Calculated with PBEsol in VASP: lattice parameter b, formation energy and lattice parameter a of 11 crystals of space group P2_1 that contain platinum.

```
crystal	b (Å)	formation energy (eV/atom)	a (Å)
MgAlPt2	4.945	-0.865	4.91
Al2NiPt	4.761	-0.854	4.73
Pt4Si3Ge	5.955	-0.676	5.62
Al2CuPt	4.872	-0.647	4.73
FePtSi2	4.634	-0.541	4.57
Pt2SiGe	4.633	-0.463	4.91
MnPtSiGe	4.646	-0.345	4.64
Pt2Bi3Sb	6.659	-0.300	6.66
CoPtGe2	4.521	-0.219	4.59
Pt2PN3	5.056	0.052	5.06
Pt2BiN3	5.843	0.554	4.84
```

Of all entries, Pt2Bi3Sb shows the largest lattice parameter a (6.66 Å) and FePtSi2 the smallest (4.57 Å). The table shows a tendency: a larger lattice parameter a goes mostly with a larger lattice parameter b. Pt2SiGe and Al2NiPt go against this. Pt2SiGe has the larger lattice parameter a (4.91 Å against 4.73 Å), yet its lattice parameter b is smaller: 4.633 Å against 4.761 Å. Similar lattice parameter a does not mean similar lattice parameter b. For Pt2SiGe and Pt2BiN3, the lattice parameter a is 4.91 Å and 4.84 Å, the lattice parameter b 4.633 Å and 5.843 Å.